Effective hole mass and volume per atom for a set of crystals of four elements

For 9 crystals of four elements, the effective hole mass and volume per atom were calculated with LDA in SIESTA 5.4.2 and collected in the table below.

\begin{tabular}{lrr}
\hline
crystal & hole mass (mₑ) & volume per atom (Å³) \\
\hline
Sn4TeSeS2 (Pm) & 0.247 & 26.062 \\
Zn4Te2SeS (Amm2) & 0.220 & 23.235 \\
AlGa4Sb2P3 (Cm) & 0.156 & 22.893 \\
Mg4Te2SeS (P4mm) & 0.540 & 22.271 \\
ZnAlPS (R3m) & 0.362 & 19.652 \\
Ga2BAs2P (Imm2) & 0.178 & 18.228 \\
MgGe2SnO4 (I4mm) & 0.832 & 14.756 \\
Sc2ZnSnN4 (Pm) & 1.599 & 13.535 \\
Sc2AlGa2N5 (R3m) & 0.671 & 9.707 \\
\hline
\end{tabular}

A larger volume per atom tended to go with a smaller effective hole mass in this table. Sn4TeSeS2 and AlGa4Sb2P3 did not fit this. The volume per atom of Sn4TeSeS2 was larger (26.062 Å³ against 22.893 Å³), but its effective hole mass, 0.247 mₑ, was larger than the 0.156 mₑ of AlGa4Sb2P3.

The mean volume per atom was 23.856 Å³ for the 3 crystals that contain selenium and 16.462 Å³ for the rest. The volume per atom was largest for Sn4TeSeS2 and smallest for Sc2AlGa2N5, with values of 26.062 Å³ and 9.707 Å³.